# Crystals of space group F-43m that contain ruthenium: mean nearest-neighbour distance and Fermi velocity

We calculated mean nearest-neighbour distance and Fermi velocity for 8 crystals of space group F-43m that contain ruthenium with PBEsol, using VASP, and put the results in the table below. The mean atomic mass follows directly from the chemical formula, so no calculation was needed for it.

```json
[
  {"crystal": "CoNi2Ru", "mean nearest-neighbour distance (Å)": 2.46, "mean atomic mass (u)": 69.3, "mean Fermi velocity (×10⁵ m/s)": 1.592},
  {"crystal": "TiNbAlRu", "mean nearest-neighbour distance (Å)": 2.72, "mean atomic mass (u)": 67.2, "mean Fermi velocity (×10⁵ m/s)": 2.488},
  {"crystal": "NiCuIrRu", "mean nearest-neighbour distance (Å)": 2.54, "mean atomic mass (u)": 103.9, "mean Fermi velocity (×10⁵ m/s)": 1.967},
  {"crystal": "MgZrGaRu", "mean nearest-neighbour distance (Å)": 2.78, "mean atomic mass (u)": 71.6, "mean Fermi velocity (×10⁵ m/s)": 4.433},
  {"crystal": "NiCuRuMo", "mean nearest-neighbour distance (Å)": 2.55, "mean atomic mass (u)": 79.8, "mean Fermi velocity (×10⁵ m/s)": 2.212},
  {"crystal": "MgZrAlRu", "mean nearest-neighbour distance (Å)": 2.79, "mean atomic mass (u)": 60.9, "mean Fermi velocity (×10⁵ m/s)": 3.382},
  {"crystal": "MgZrInRu", "mean nearest-neighbour distance (Å)": 2.87, "mean atomic mass (u)": 82.9, "mean Fermi velocity (×10⁵ m/s)": 3.831},
  {"crystal": "AlNiRuW", "mean nearest-neighbour distance (Å)": 2.58, "mean atomic mass (u)": 92.6, "mean Fermi velocity (×10⁵ m/s)": 2.982}
]
```

Roughly speaking, crystals with a larger mean nearest-neighbour distance tend to have a higher Fermi velocity too. One exception is TiNbAlRu against AlNiRuW: TiNbAlRu has the larger mean nearest-neighbour distance (2.72 Å versus 2.58 Å), but its Fermi velocity is lower, 2.488 ×10⁵ m/s versus 2.982 ×10⁵ m/s. The range of mean nearest-neighbour distance runs from 2.46 Å for CoNi2Ru up to 2.87 Å for MgZrInRu. Look at MgZrAlRu 2.79 Å, MgZrGaRu 2.78 Å, MgZrInRu 2.87 Å. One element moves down the group, and mean nearest-neighbour distance doesn't move in a single direction.